**Calculated density of states near the Fermi level and Fermi velocity of crystals that contain titanium**

Calculations with PW91 in GPAW provided the density of states near the Fermi level and Fermi velocity of 10 crystals that contain titanium, which are summarized in the table below. These calculations start from structures that had previously been relaxed with PBE. Note on the table: the mean atomic mass follows from the formula and is not an output of the calculations.

```
crystal,structure,DOS within 0.2 eV of the Fermi level (states/eV per atom),mean atomic mass (u),mean Fermi velocity (×10⁵ m/s)
TiH2,fluorite,0.588,17,1.886
TiMoN2,P-3m1,0.303,43,3.540
HfTiSi2,Cmmm,0.534,71,3.877
ZrTiSi2,Cmmm,0.561,49,3.654
TiTaRu2,P4/mmm,0.836,108,3.071
TiVSi2,Cmmm,0.655,39,3.318
TiNbN2,P3m1,0.708,42,2.817
TiN,rock salt,0.427,31,6.981
Ti2SiGe,C2/m,0.560,49,3.216
TiMoN,R3m,0.570,53,3.620
```

The density of states near the Fermi level and the Fermi velocity tend to move in opposite directions: a higher density of states near the Fermi level usually comes with a lower Fermi velocity. Not every pair follows the rule. For HfTiSi2 the density of states near the Fermi level is 0.534 states/eV per atom and for TiMoN2 it is 0.303 states/eV per atom, yet the Fermi velocity of HfTiSi2 (3.877 ×10⁵ m/s) is higher than that of TiMoN2 (3.540 ×10⁵ m/s). A further exception appears for TiTaRu2 and TiH2. Here TiTaRu2 has a higher density of states near the Fermi level, 0.836 states/eV per atom compared with 0.588 states/eV per atom, but a Fermi velocity that is higher, 3.071 ×10⁵ m/s compared with 1.886 ×10⁵ m/s. The density of states near the Fermi level ranges from 0.303 states/eV per atom for TiMoN2 to 0.836 states/eV per atom for TiTaRu2.